For 18 point defects in crystals that contain aluminium, the defect formation energy and outward shift of the neighbours given here were computed with MACE-MPA-0, using MACE.

| crystal | crystal structure | defect | defect formation energy (eV) | mean outward shift of neighbours (Å) |
|---|---|---|---|---|
| AlIn2N3 | Cm | N vacancy (site 3 of 6), cell of 23 atoms | 2.507 | 0.01 |
| GaAlP2 | P3m1 | P vacancy (next to 1 Al and 3 Ga), cell of 31 atoms | 2.962 | -0.27 |
| TiTaAl3Co3 | P-4m2 | Ti-on-Ta antisite, cell of 32 atoms | -0.676 | -0.01 |
| LaAl2BiO6 | I-42m | La-on-Bi antisite, cell of 40 atoms | -6.416 | -0.01 |
| NaAlO2 | R-3m | Na-on-Al antisite, +1.2% biaxial strain in the (0001) plane, cell of 28 atoms | 7.379 | 0.23 |
| Sc3AlGa2N6 | Cm | Ga vacancy (site 1 of 2), cell of 35 atoms | 4.755 | 0.28 |
| Al4C3 | R-3m | C vacancy (5-fold site), +1.5% biaxial strain in the (0001) plane, cell of 48 atoms | 0.718 | 0.07 |
| AlGaO3 | R3c | Al vacancy, cell of 39 atoms | 12.007 | 0.15 |
| AlInS3 | P6_3/mmc | S vacancy (3-fold site), cell of 29 atoms | 3.142 | -0.13 |
| Al4InSb5 | R3m | Al vacancy (site 2 of 4), cell of 29 atoms | 1.717 | -0.21 |
| AlCu | R-3m | Al vacancy, cell of 31 atoms | 0.839 | -0.03 |
| Al3GaAs2P2 | Pm | P-on-Al antisite (site 3 of 3), cell of 32 atoms | 2.123 | -0.07 |
| AlGa2InO6 | Cm | Ga vacancy (site 1 of 2), cell of 29 atoms | 9.318 | 0.18 |
| Al2BAs3 | P3m1 | Al vacancy (site 2 of 2), cell of 23 atoms | 2.322 | -0.27 |
| AlGaAsN | R3m | As-on-N antisite, cell of 28 atoms | 0.499 | 0.44 |
| Al2Ga4InSb7 | Cm | Al-on-Sb antisite (site 5 of 7), cell of 28 atoms | 1.188 | -0.11 |
| SrCaAl2O6 | P4/mmm | Al vacancy, cell of 29 atoms | 11.932 | 0.31 |
| Al2SbAs | R3m | Sb vacancy, cell of 27 atoms | 2.425 | -0.41 |

The defect formation energy and the outward shift of the neighbours show no clear relation in this table.